This table covers 18 crystals of space group I-42d. Their lattice parameter c, band gap and maximum zone-centre phonon frequency without LO shift were calculated with PBE using GPAW. Only the formula is needed for the mean atomic mass, which is therefore not a result of the calculations. Usually, PBE gives band gaps smaller than those measured.

```
crystal  c (Å)  band gap (eV)  max. phonon at Γ, no LO shift (cm⁻¹)  mean atomic mass (u)
ZnGeAs2  11.36           0.00                                 259.1                    72
GaCuSe2  11.29           0.00                                 235.3                    73
InAgSe2  12.05           0.00                                 193.1                    95
InCuTe2  12.61           0.00                                 161.8                   108
GaAgTe2  12.32           0.20                                 193.6                   108
CdSiAs2  11.11           0.39                                 368.8                    73
AlCuTe2  12.10           1.03                                 306.9                    86
AlAgSe2  11.13           1.09                                 344.1                    73
SnSe2    10.46           1.30                                 231.4                    92
YCuS2    12.14           1.40                                 307.3                    54
LiInTe2  12.77           1.41                                 309.9                    94
GeSe2     9.65           1.60                                 283.5                    77
ZrSe2    11.03           1.72                                 260.2                    83
HfSe2    10.90           1.99                                 236.7                   112
SiSe2     9.22           2.42                                 432.0                    62
LiAlTe2  11.92           2.46                                 328.5                    72
GeS2      9.10           2.56                                 390.6                    46
SiS2      8.73           3.24                                 529.9                    31
```

Between InCuTe2, at 161.8 cm⁻¹, and SiS2, at 529.9 cm⁻¹, lie all other maximum zone-centre phonon frequencies without LO shift of the table. In most cases, a crystal whose maximum zone-centre phonon frequency without LO shift is higher has a lower mean atomic mass.

Against the trend, LiInTe2 combines a higher maximum zone-centre phonon frequency without LO shift than GaCuSe2 (309.9 cm⁻¹ versus 235.3 cm⁻¹) with a higher mean atomic mass (94 u versus 73 u). A further exception is CdSiAs2: its maximum zone-centre phonon frequency without LO shift of 368.8 cm⁻¹ is higher than the 307.3 cm⁻¹ of YCuS2, yet its mean atomic mass of 73 u is higher than that of YCuS2 (54 u). Close in maximum zone-centre phonon frequency without LO shift at 235.3 cm⁻¹ and 236.7 cm⁻¹, GaCuSe2 and HfSe2 stand well apart in mean atomic mass, at 73 u and 112 u.